Density of states near the Fermi level and change in volume per atom of point defects in crystals that contain palladium

Below are the density of states near the Fermi level and change in volume per atom for 11 point defects in crystals that contain palladium, calculated with PBEsol as implemented in Quantum ESPRESSO 7.5.

```
crystal	crystal structure	defect	DOS within 0.4 eV of the Fermi level (states/eV per atom)	change in volume (%)
In7Pd3	Im-3m	Sn-doped, cell of 40 atoms	0.220	0.105
PdTe2	CdI2 type	Cl-doped, +0.8% biaxial strain in the (0001) plane, cell of 27 atoms	0.460	0.031
CaPd2	cubic Laves	25% Hf	0.516	-2.553
Ti3Pd5	P4/mmm	Sc-doped, cell of 32 atoms	0.772	0.836
BaPd2As2	I4/mmm	Y-doped, cell of 25 atoms	0.425	-2.596
SrPd2	cubic Laves	12.5% Ba	0.443	0.718
In2Pd3PCl	R3m	N-doped, cell of 28 atoms	0.404	-1.463
PdRuSi4	R-3m	25% As	0.367	4.216
PdSb	NiAs type	Zn-doped, cell of 32 atoms	0.453	0.412
Hf2Pd	I4/mmm	5.56% Zr	0.645	0.152
PdAs2	Pa-3	Au-doped, cell of 24 atoms	0.261	1.117
```

Looking at the change in volume per atom, the extremes are PdRuSi4 with 25% As at 4.216 % and Y-doped BaPd2As2 at −2.596 %. Comparing the change in volume per atom with the density of states near the Fermi level row by row, no consistent pattern shows up.